Films with (010) faces: surface energy and band gap

This table summarizes calculated values of surface energy and band gap for 16 films with (010) faces. Each value comes from r2SCAN, as implemented in GPAW.

```
crystal          crystal structure    film  surface energy (J/m²)  band gap (eV)
Nb2As3P(010)                    Cm   6.7 Å                  1.682           0.00
NiPdGe2(010)                Pmc2_1  18.0 Å                  1.553           0.00
TiSi(010)                     Cmmm   6.2 Å                  1.136           0.00
TiIrSi2(010)                Pmc2_1   9.3 Å                  1.639           0.00
NiRuSiGe(010)               Pmn2_1  16.5 Å                  2.356           0.00
MgZn2CdO4(010)                Amm2  12.0 Å                  2.603           0.00
RuSb2(010)                    Pnnm  10.0 Å                  1.177           0.00
GeSnTe2(010)                    Cm  12.9 Å                  0.249           0.81
Al2InSb3(010)                 Imm2  20.2 Å                  0.638           0.86
Al4GaSb4As(010)                 Cm   4.3 Å                  0.538           1.77
Ta2O5(010)                    Pmmn   6.5 Å                  0.854           2.39
CuAgS(010)                    Pnma   4.0 Å                  0.312           2.59
NaHO(010)                   P2_1/m   6.8 Å                  0.518           3.30
ZrHfO4(010)                   Pmmn   3.6 Å                  1.076           4.17
SrSO3(010)                  P2_1/m   7.9 Å                  0.673           4.48
PbF2(010)                     Pnma   7.7 Å                  0.283           4.94
```

- Of all entries, MgZn2CdO4(010) shows the highest surface energy and GeSnTe2(010) the lowest.
- On the whole, the surface energy is lower where the band gap is larger, although the trend is not strict.
- An example of an exception is provided by ZrHfO4(010) and GeSnTe2(010). The band gap is larger for ZrHfO4(010) (4.17 eV) than for GeSnTe2(010) (0.81 eV), but the surface energy is higher for ZrHfO4(010), at 1.076 J/m² against 0.249 J/m².
- Averaged over the 3 crystals that contain silicon, the surface energy is 1.710 J/m², while the remaining crystals average 0.935 J/m².